# Crystals of space group Cm that contain phosphorus: effective hole mass and density

Listed here are 15 crystals of space group Cm that contain phosphorus with their effective hole mass and density, calculated at the r2SCAN level using VASP.

<table>
<tr><th>crystal</th><th>hole mass (mₑ)</th><th>density (g/cm³)</th></tr>
<tr><td>AlGaIn4As3P3</td><td>0.16</td><td>4.81</td></tr>
<tr><td>AlIn2AsP2</td><td>0.22</td><td>4.42</td></tr>
<tr><td>Al5GaP6</td><td>0.34</td><td>2.64</td></tr>
<tr><td>In5AsP4</td><td>0.15</td><td>4.88</td></tr>
<tr><td>AlGa3As3P</td><td>0.19</td><td>4.61</td></tr>
<tr><td>B6PN5</td><td>0.33</td><td>3.36</td></tr>
<tr><td>AlGa3P2N2</td><td>0.46</td><td>4.43</td></tr>
<tr><td>AlGaIn2P4</td><td>0.24</td><td>4.09</td></tr>
<tr><td>AlGa4InAs5P</td><td>0.15</td><td>4.92</td></tr>
<tr><td>AlGa2As2P</td><td>0.21</td><td>4.38</td></tr>
<tr><td>Al8In2SbAs4P5</td><td>0.37</td><td>3.66</td></tr>
<tr><td>Al4BP5</td><td>0.35</td><td>2.45</td></tr>
<tr><td>Al3Ga2In3P8</td><td>0.29</td><td>3.79</td></tr>
<tr><td>AlInP2</td><td>0.37</td><td>3.69</td></tr>
<tr><td>Al5As4P</td><td>0.29</td><td>3.46</td></tr>
</table>

AlGa4InAs5P has the highest density in the table, at 4.92 g/cm³, while Al4BP5 has the lowest, at 2.45 g/cm³. Crystals with a larger effective hole mass mostly have a lower density. The tendency does not hold for AlGa3P2N2 and Al5As4P. The effective hole mass is 0.46 mₑ for AlGa3P2N2 and 0.29 mₑ for Al5As4P, so it is larger for AlGa3P2N2, whereas the density of AlGa3P2N2 (4.43 g/cm³) is higher than that of Al5As4P (3.46 g/cm³). Of the crystals in the table, 8 contain arsenic. Their mean density is 4.39 g/cm³, compared with 3.49 g/cm³ for the remaining ones.